# A data brief on crystals that contain cadmium: mean nearest-neighbour distance and density

We calculated the mean nearest-neighbour distance and density of 14 crystals that contain cadmium with SevenNet-0, using SevenNet 0.13.0. The results are summarized in the table. The column for mean atomic mass needs no calculation, since the formula determines it.

<table>
<tr><th>crystal</th><th>mean atomic mass (u)</th><th>mean nearest-neighbour distance (Å)</th><th>density (g/cm³)</th></tr>
<tr><td>Ba4MgCdSn2 (R-3m)</td><td>115</td><td>3.65</td><td>4.910</td></tr>
<tr><td>ScCdSn (P-62m)</td><td>92</td><td>2.94</td><td>6.493</td></tr>
<tr><td>Cd2Pb3TeSe4 (Cm)</td><td>129</td><td>2.90</td><td>7.504</td></tr>
<tr><td>Lu4CdNi (F-43m)</td><td>145</td><td>2.89</td><td>10.001</td></tr>
<tr><td>CdSnSeS (P4/mmm)</td><td>86</td><td>2.86</td><td>5.837</td></tr>
<tr><td>Cd10Hg2Te10SeS (P1)</td><td>121</td><td>2.79</td><td>5.753</td></tr>
<tr><td>Mg3Zn2CdTe6 (Pm)</td><td>90</td><td>2.75</td><td>4.528</td></tr>
<tr><td>La2CdS4 (spinel)</td><td>74</td><td>2.72</td><td>4.176</td></tr>
<tr><td>Cd4SeS3 (P-43m)</td><td>78</td><td>2.59</td><td>4.774</td></tr>
<tr><td>Mg4CdS5 (R3m)</td><td>37</td><td>2.48</td><td>2.589</td></tr>
<tr><td>Zn5CdS6 (P31m)</td><td>53</td><td>2.37</td><td>4.136</td></tr>
<tr><td>MgCd7O8 (P3m1)</td><td>59</td><td>2.18</td><td>5.931</td></tr>
<tr><td>MgCdNF (P3m1)</td><td>42</td><td>2.07</td><td>4.451</td></tr>
<tr><td>MgZn2CdO4 (P3m1)</td><td>41</td><td>2.02</td><td>5.119</td></tr>
</table>

In most cases, a crystal whose mean nearest-neighbour distance is larger also has a higher mean atomic mass. Compare Ba4MgCdSn2 with Lu4CdNi: the mean nearest-neighbour distance is 3.65 Å for Ba4MgCdSn2 and 2.89 Å for Lu4CdNi, so Ba4MgCdSn2 has the larger mean nearest-neighbour distance. Its mean atomic mass, however, is lower, 115 u against 145 u. A similar mean nearest-neighbour distance does not mean a similar mean atomic mass. For Lu4CdNi and CdSnSeS, the mean nearest-neighbour distance is 2.89 Å and 2.86 Å, while the mean atomic mass is 145 u and 86 u.